# Calculated bulk modulus and Poisson's ratio for crystals of four elements

I calculated the bulk modulus and Poisson's ratio of 15 crystals of four elements with PBEsol, using VASP 6.6.1, and the values are collected in the table below.

```
crystal      structure  bulk modulus (GPa)  Poisson's ratio
Ca6SiGeO2       P4/mmm                65.6           0.1760
LaYAl2O6         Fm-3m               212.3           0.2230
Cs2CdPbH6        Fm-3m                32.2           0.2346
Mg2SiGeN4           Pc               168.1           0.2650
SrZr2PbO6         Cmmm               159.2           0.2659
K2PtI3Br          Amm2                10.4           0.2712
Al2In2BiAs3       Amm2                55.2           0.2892
BaSrNb2O6        Fm-3m               188.4           0.2909
Ca6Si2SO          C2/m                51.3           0.3041
YZnAgP2           P3m1                94.7           0.3053
MgHgSn2As4         I-4                53.0           0.3174
Sr2CuAuO4         C2/m                92.8           0.3376
Al2CuAgS4          I-4                82.6           0.3491
Zn3CdHgS5          R3m                69.0           0.3514
TiTaAlW          F-43m               189.6           0.3603
```

I get the highest bulk modulus for LaYAl2O6 (212.3 GPa) and the lowest bulk modulus for K2PtI3Br (10.4 GPa). I looked for a trend between Poisson's ratio and bulk modulus, but the values look scattered.